We begin with a table of 6 films with (100) faces and their work function and density of states near the Fermi level. The values come from calculations with AM05, carried out in Quantum ESPRESSO. Before these calculations, the structures had been relaxed with another method, PBEsol.

<table>
<tr><th>crystal</th><th>crystal structure</th><th>film</th><th>work function (eV)</th><th>DOS within 0.2 eV of the Fermi level (states/eV per atom)</th></tr>
<tr><td>VRuO4(100)</td><td>Cmmm</td><td>13.0 Å</td><td>5.22</td><td>0.565</td></tr>
<tr><td>PdPtSi2(100)</td><td>Pmn2_1</td><td>3.5 Å</td><td>4.83</td><td>0.634</td></tr>
<tr><td>MoSi2(100)</td><td>I4/mmm</td><td>8.0 Å</td><td>4.75</td><td>0.575</td></tr>
<tr><td>TaCrO4(100)</td><td>Cmmm</td><td>9.7 Å</td><td>4.68</td><td>0.411</td></tr>
<tr><td>SnSb(100)</td><td>I-4m2</td><td>14.9 Å</td><td>4.14</td><td>0.498</td></tr>
<tr><td>HfTiSi2(100)</td><td>Pmn2_1</td><td>7.4 Å</td><td>3.73</td><td>0.585</td></tr>
</table>

No clear connection between the density of states near the Fermi level and the work function can be seen among the crystals listed. Of all the crystals listed, PdPtSi2(100) has the highest density of states near the Fermi level, at 0.634 states/eV per atom. The lowest density of states near the Fermi level belongs to TaCrO4(100), at 0.411 states/eV per atom. The mean density of states near the Fermi level is 0.598 states/eV per atom for the 3 crystals that contain silicon, and 0.491 states/eV per atom for those that do not.